## Computed volumes per atom for a set of crystals that contain thallium

The volumes per atom given here for 9 crystals that contain thallium were obtained by calculation, with r2SCAN as the method and the unnamed code as the code. No calculation is needed for the mean atomic mass, since it follows from the formula alone.

```
crystal,structure,mean atomic mass (u),volume per atom (Å³)
InTlTe2,I4/mcm,143.60,34.1
LiTlIBr,R3m,104.53,31.5
In3TlBi3Sb,Amm2,162.19,31.0
CsTlO,C2/m,117.76,28.6
Tl4SeS3,Fmm2,124.08,27.5
InTlTeS4,I-4,82.15,27.4
InTlP2,R3m,95.29,26.7
TlCuSe2,I-42d,106.47,25.7
GaTlCu2S4,I-42m,66.18,20.3
```

Comparing the columns shows that a higher mean atomic mass mostly accompanies a larger volume per atom, even if the pattern has exceptions. A counterexample appears with LiTlIBr and Tl4SeS3: with 31.5 Å³ against 27.5 Å³, LiTlIBr has the larger volume per atom, and still its mean atomic mass is lower, at 104.53 u compared with 124.08 u. The comparison of LiTlIBr with In3TlBi3Sb shows that nearly equal volume per atom (31.5 Å³ against 31.0 Å³) can come with a clearly different mean atomic mass (104.53 u against 162.19 u). The largest volume per atom in this set belongs to InTlTe2 (34.1 Å³), and the smallest volume per atom belongs to GaTlCu2S4 (20.3 Å³). For the 3 entries that contain sulfur, the volume per atom averages 25.1 Å³, compared with 29.6 Å³ for all other entries.